### Crystals with the hcp structure, basal-plane phonon-limited resistivity at 300 K, lattice parameter c and elastic constant C11

Listed below are basal-plane phonon-limited resistivity at 300 K, lattice parameter c and elastic constant C11 of 11 crystals with the hcp structure. All values were calculated with PBEsol using the unnamed code.

| crystal | basal-plane phonon-limited resistivity at 300 K (μΩ cm) | c (Å) | C11 (GPa) |
|---|---|---|---|
| Y | 71 | 5.5935 | 77.3 |
| Sc | 63 | 5.0819 | 107.1 |
| Zr | 54 | 5.1249 | 144.7 |
| Lu | 54 | 5.3531 | 99.9 |
| Tc | 16 | 4.3585 | 531.4 |
| Re | 14 | 4.4505 | 656.4 |
| Os | 8 | 4.3101 | 796.1 |
| Ru | 7 | 4.2508 | 632.9 |
| Mg | 4 | 5.0999 | 64.6 |
| Al | 3 | 4.6703 | 121.5 |
| Cu | 2 | 4.1168 | 251.7 |

As a rule, though not in every case, the crystals with a larger lattice parameter c also have a higher basal-plane phonon-limited resistivity at 300 K. Mg and Tc go against this tendency. The lattice parameter c of Mg is 5.0999 Å and that of Tc is 4.3585 Å, but the basal-plane phonon-limited resistivity at 300 K of Mg, 4 μΩ cm, is lower than that of Tc, 16 μΩ cm. The lattice parameter c hardly separates Zr (5.1249 Å) from Mg (5.0999 Å). Their basal-plane phonon-limited resistivities at 300 K, 54 μΩ cm and 4 μΩ cm, are clearly apart. The highest basal-plane phonon-limited resistivity at 300 K is that of Y, at 71 μΩ cm, and the lowest is that of Cu, at 2 μΩ cm.